# Calculated substitution energy and density of states near the Fermi level of point defects in crystals that contain carbon

This table covers 8 point defects in crystals that contain carbon. For each, it gives the substitution energy and density of states near the Fermi level, calculated with PBE in Quantum ESPRESSO.

| crystal | crystal structure | defect | substitution energy (eV) | DOS within 0.4 eV of the Fermi level (states/eV per atom) |
|---|---|---|---|---|
| TaNbC2 | P4/mmm | Pb-doped, cell of 32 atoms | 7.93 | 0.35 |
| SiC | Pmm2 | N-doped, +2.4% biaxial strain in the (010) plane, cell of 32 atoms | 1.81 | 0.18 |
| Ti2CN | R-3m | V-doped, cell of 28 atoms | 1.22 | 0.34 |
| Hf2TiC3 | P-3m1 | B-doped, cell of 24 atoms | 1.11 | 0.19 |
| Ta3CN2 | P-6m2 | V-doped, cell of 24 atoms | 0.35 | 0.41 |
| YCI | – | Lu-doped, sheet, cell of 24 atoms | 0.25 | 0.26 |
| TaVC2 | R-3m | Ti-doped, cell of 28 atoms | -0.84 | 0.43 |
| Zr8CN7 | C2/m | O-doped, cell of 32 atoms | -1.60 | 0.31 |

Ti-doped TaVC2 has the highest density of states near the Fermi level, 0.43 states/eV per atom. N-doped SiC has the lowest density of states near the Fermi level, 0.18 states/eV per atom. In this table, density of states near the Fermi level and substitution energy show no clear relation. Only neutral defects are considered. The pure elements serve as the reservoirs for exchanged atoms.